Computed gap between filled and empty levels and maximum atomic spin moment of selected point defects in crystals that contain hafnium

The table lists the gap between filled and empty levels and maximum atomic spin moment of 8 point defects in crystals that contain hafnium, calculated with PBE0@PBE in GPAW. Structural relaxation preceded the calculations and was carried out with PBE.

| crystal | crystal structure | defect | gap between filled and empty levels (eV) | max. spin moment of an atom (μB) |
|---|---|---|---|---|
| Ca2ZrHfS6 | R3 | P-doped, cell of 30 atoms | 1.787 | 0.25 |
| ZrHfGe2O8 | I-4 | Ge vacancy (site 1 of 2), cell of 23 atoms | 2.657 | 0.43 |
| Zr3HfO8 | Amm2 | 6.25% N | 2.318 | 0.23 |
| Zr3Hf3N4O6 | Cm | 12.5% C | 1.498 | 0.17 |
| ZrHfO4 | P-4m2 | Hf vacancy, cell of 23 atoms | 2.304 | 0.42 |
| HfGeO4 | I4_1/a | Ge vacancy, cell of 23 atoms | 2.745 | 0.43 |
| ZrHfSi2O8 | I-4m2 | 12.5% N | 2.784 | 0.28 |
| ZrHf2MoO8 | Amm2 | O vacancy (site 2 of 6), cell of 23 atoms | 2.848 | 1.63 |

A larger maximum atomic spin moment generally goes with a larger gap between filled and empty levels in this set. The Ge vacancy in ZrHfGe2O8 and ZrHfSi2O8 with 12.5% N depart from this tendency. The Ge vacancy in ZrHfGe2O8 has the larger maximum atomic spin moment (0.43 μB against 0.28 μB), yet its gap between filled and empty levels (2.657 eV) is smaller than that of ZrHfSi2O8 with 12.5% N (2.784 eV). Among the entries, the largest gap between filled and empty levels belongs to the O vacancy in ZrHf2MoO8, at 2.848 eV, and the smallest to Zr3Hf3N4O6 with 12.5% C, at 1.498 eV.